# Crystals of space group R3m: density of states near the Fermi level and Fermi velocity

This table holds calculated density of states near the Fermi level and Fermi velocity for 9 crystals of space group R3m. The method was r2SCAN, and the program was GPAW 26.7.0. The crystal structures were relaxed beforehand with PBE+D3(BJ). The mean atomic mass is not a calculated result but follows from the formula.

| crystal | mean atomic mass (u) | DOS within 0.2 eV of the Fermi level (states/eV per atom) | mean Fermi velocity (×10⁵ m/s) |
|---|---|---|---|
| NbSeS | 67.98 | 0.868 | 2.337 |
| MoPBr | 68.94 | 0.167 | 3.093 |
| ReSeS | 99.08 | 0.670 | 3.632 |
| SnSeS | 76.58 | 0.274 | 5.113 |
| NbTeS | 84.19 | 0.927 | 2.268 |
| TaAsCl | 97.11 | 0.471 | 4.078 |
| NbS2 | 52.34 | 0.847 | 2.441 |
| NbSe2 | 83.62 | 0.846 | 2.615 |
| ScCuAsCl | 54.72 | 0.848 | 2.649 |

Where the density of states near the Fermi level is higher, the Fermi velocity is mostly lower. The tendency fails for TaAsCl and MoPBr: density of states near the Fermi level 0.471 states/eV per atom against 0.167 states/eV per atom, Fermi velocity 4.078 ×10⁵ m/s against 3.093 ×10⁵ m/s. The crystal with the higher density of states near the Fermi level, TaAsCl, has the higher Fermi velocity. The 4 crystals that contain niobium have a mean Fermi velocity of 2.415 ×10⁵ m/s, the others one of 3.713 ×10⁵ m/s.